**Density, mean nearest-neighbour distance and formation energy calculated for crystals that contain molybdenum**

The following table reports calculated density, mean nearest-neighbour distance and formation energy for 10 crystals that contain molybdenum, obtained with PBE in VASP 6.6.1. Because PBE tends to overestimate volumes slightly, the resulting densities are usually slightly too low.

| crystal | structure | density (g/cm³) | mean nearest-neighbour distance (Å) | formation energy (eV/atom) |
|---|---|---|---|---|
| HfMo3N4 | P4/mmm | 10.21 | 2.15 | −0.4884 |
| TiTa2Nb2MoN6 | P-6 | 9.49 | 2.07 | −1.0657 |
| RuMoN2 | P6_3/mmc | 9.31 | 2.15 | 0.0706 |
| VCo3NiMo | C2 | 8.98 | 2.52 | −0.0458 |
| ZrRuMo4N6 | P3m1 | 8.76 | 2.16 | −0.3732 |
| CoNiMo2P2 | P-62m | 8.38 | 2.28 | −0.6118 |
| Nb2WMoO8 | Cmm2 | 7.04 | 2.01 | −2.2365 |
| TiIrMo2O8 | P2/m | 6.92 | 1.99 | −1.8622 |
| Ti2MoSiC2 | P6_3mc | 5.65 | 2.21 | −0.6858 |
| Cs2Mo | Pnma | 3.02 | 4.12 | 1.5732 |

Among the crystals considered, Cs2Mo has the largest mean nearest-neighbour distance (4.12 Å), whereas TiIrMo2O8 has the smallest mean nearest-neighbour distance (1.99 Å). A higher formation energy is, for most of the crystals, accompanied by a larger mean nearest-neighbour distance. This trend is not without exceptions. RuMoN2 has a higher formation energy than CoNiMo2P2 (0.0706 eV/atom against −0.6118 eV/atom), yet its mean nearest-neighbour distance is smaller (2.15 Å against 2.28 Å).